# Maximum shift of a host atom, outward shift of the neighbours, defect formation energy and gap between filled and empty levels of silicon vacancies

Calculated values of maximum shift of a host atom, outward shift of the neighbours, defect formation energy and gap between filled and empty levels for 8 silicon vacancies are collected in the table. The calculations used PBEsol in VASP 6.6.1.

```
crystal   crystal structure                                       defect  max. shift of a host atom (Å)  mean outward shift of neighbours (Å)  defect formation energy (eV)  gap between filled and empty levels (eV)
In2Si2O7               C2/m                 Si vacancy, cell of 32 atoms                          0.394                                -0.098                        15.543                                      0.06
SiGeO4                 P2_1                 Si vacancy, cell of 23 atoms                          0.636                                -0.253                        15.370                                      1.06
Al2SiO5                 P-1   Si vacancy (site 1 of 2), cell of 31 atoms                          0.234                                 0.162                        15.206                                      0.10
Si3N4                  P31c   Si vacancy (site 1 of 2), cell of 27 atoms                          1.072                                 0.470                         9.949                                      0.63
Si5SnC6                  Cm   Si vacancy (site 1 of 5), cell of 35 atoms                          0.654                                -0.036                         6.998                                      0.00
Si11Sn                P-4m2   Si vacancy (site 6 of 6), cell of 23 atoms                          1.024                                -0.158                         3.230                                      0.00
Si2GeSn                Pmm2  Si vacancy (next to 4 Sn), cell of 23 atoms                          0.488                                -0.418                         1.226                                      0.00
Si7Sn                    R3  Si vacancy (next to 3 Si), cell of 31 atoms                          1.269                                 0.031                         0.992                                      0.00
```

For the Si vacancy in SiGeO4 and the Si vacancy in Al2SiO5, similar values of defect formation energy, 15.370 eV and 15.206 eV, come with distinct values of gap between filled and empty levels, 1.06 eV and 0.10 eV. In most cases, the gap between filled and empty levels is larger where the defect formation energy is higher. Against the trend, the gap between filled and empty levels of the Si vacancy in In2Si2O7 (0.06 eV) is smaller than that of the Si vacancy in Si3N4 (0.63 eV), even though the defect formation energy of the Si vacancy in In2Si2O7 is higher, 15.543 eV against 9.949 eV. Taking the 4 crystals that contain tin as one group, their mean gap between filled and empty levels is 0.00 eV, against 0.46 eV for the rest.

Neutral defects only: the energies assume that atoms are exchanged with the pure elements.